Crystals that contain sulfur and their band gap and mean nearest-neighbour distance

For 12 crystals that contain sulfur, the table gives the band gap and mean nearest-neighbour distance. These values come from calculations with optPBE-vdW, carried out in VASP. The mean atomic mass comes straight from the formula and is not an outcome of the calculations.

| crystal | structure | band gap (eV) | mean atomic mass (u) | mean nearest-neighbour distance (Å) |
|---|---|---|---|---|
| LiAlS2 | I-42d | 3.70 | 24.5 | 2.3191 |
| Ag2C2SN2O | Pm | 2.04 | 39.5 | 1.4854 |
| ZnS | R3m | 1.99 | 48.7 | 2.3667 |
| Ga2TeS2 | I4_1md | 1.99 | 66.2 | 2.3830 |
| HgS | P3_221 | 1.42 | 116.3 | 2.4197 |
| Sn3SeS5 | R3 | 1.12 | 66.2 | 2.6260 |
| SnS2 | Fd-3m | 1.07 | 60.9 | 2.6131 |
| CrCu2S4 | P-42m | 0.21 | 43.9 | 2.1887 |
| In4Cu4Se5S3 | Imm2 | 0.00 | 75.3 | 2.4284 |
| As4SeS | P-3m1 | 0.00 | 68.5 | 2.6000 |
| TaNbS4 | Pm | 0.00 | 67.0 | 2.4852 |
| Hf5Se3S | Cm | 0.00 | 129.0 | 2.7195 |

By mean atomic mass alone, Ga2TeS2 (66.2 u) and TaNbS4 (67.0 u) are hard to tell apart. Their band gaps, 1.99 eV and 0.00 eV, are clearly different. On the whole, crystals with a higher mean atomic mass have a smaller band gap, though there are exceptions. One exception is Ga2TeS2 compared with CrCu2S4. Although the mean atomic mass of Ga2TeS2 is higher, at 66.2 u against 43.9 u, its band gap of 1.99 eV is larger than the 0.21 eV of CrCu2S4.